### Crystals of three elements: formation energy, maximum zone-centre phonon frequency without LO shift, density and Young's modulus

Calculations with PET-OMat-S in UPET 0.3.1 supply the formation energy, maximum zone-centre phonon frequency without LO shift, density and Young's modulus of 9 crystals of three elements, which the following table sets side by side.

| crystal | structure | formation energy (eV/atom) | max. phonon at Γ, no LO shift (cm⁻¹) | density (g/cm³) | Young's modulus (GPa) |
|---|---|---|---|---|---|
| Ta2SiGe | Pmc2_1 | -0.222 | 372.1 | 11.902 | 179.6 |
| Co2BiP | P-6m2 | -0.075 | 348.9 | 9.525 | 37.7 |
| Ru4Si3Ge | R3 | -0.514 | 420.1 | 8.558 | 217.2 |
| Zr2TaGe6 | C222 | -0.443 | 247.3 | 8.336 | 198.2 |
| HfTi2N | Cmmm | -1.028 | 615.8 | 8.030 | 201.6 |
| Mn2Co2N | Cmmm | -0.120 | 558.6 | 7.845 | 228.4 |
| NiCuSi2 | Pmn2_1 | -0.156 | 354.3 | 5.751 | 106.1 |
| TiCrC2 | R-3m | -0.373 | 689.8 | 5.533 | 399.1 |
| CsLaSi4 | Pmmm | -0.228 | 457.9 | 3.735 | 51.4 |

Where the maximum zone-centre phonon frequency without LO shift is higher, the Young's modulus tends to be higher too. With a maximum zone-centre phonon frequency without LO shift of 457.9 cm⁻¹, CsLaSi4 outranks Zr2TaGe6 at 247.3 cm⁻¹. Its Young's modulus, however, comes out lower: 51.4 GPa for CsLaSi4 against 198.2 GPa for Zr2TaGe6. TiCrC2 has the highest Young's modulus in the table, 399.1 GPa, while Co2BiP has the lowest, 37.7 GPa.